Calculations with MACE-MPA-0, carried out in MACE, provided the volume per atom, Young's modulus and longitudinal speed of sound of the 13 crystals of space group Imma that contain oxygen given in the table.

```
crystal    volume per atom (Å³)  Young's modulus (GPa)  longitudinal speed of sound (km/s)
CuAgO4                   14.257                     20                                3.10
Cd2SnO4                  14.553                    106                                5.05
ScInCdO4                 13.949                    125                                5.79
AlInCdO4                 12.535                    149                                6.00
LiTaTeO6                 15.388                    177                                6.40
Mg2ZrO4                  12.225                    178                                7.65
CaCeZr2O7                13.878                    192                                6.86
Y2TaBiO7                 14.241                    199                                5.96
ZnCdSb2O7                12.452                    206                                6.29
Ta2ZnCdO7                12.901                    210                                5.87
YAlO3                    10.420                    213                                7.43
La2HfTiO7                13.704                    221                                6.56
AlInO3                   10.291                    239                                7.04
```

In general, a larger volume per atom is accompanied by a lower longitudinal speed of sound. Counter to this tendency, the longitudinal speed of sound of LiTaTeO6 (6.40 km/s) is higher than that of ScInCdO4 (5.79 km/s), even though the volume per atom of LiTaTeO6 is larger (15.388 Å³ vs 13.949 Å³).

The mean volume per atom amounts to 11.082 Å³ for the 3 crystals that contain aluminium and to 13.755 Å³ for all other crystals in the table. Of the crystals listed, LiTaTeO6 has the largest volume per atom (15.388 Å³) and AlInO3 the smallest volume per atom (10.291 Å³).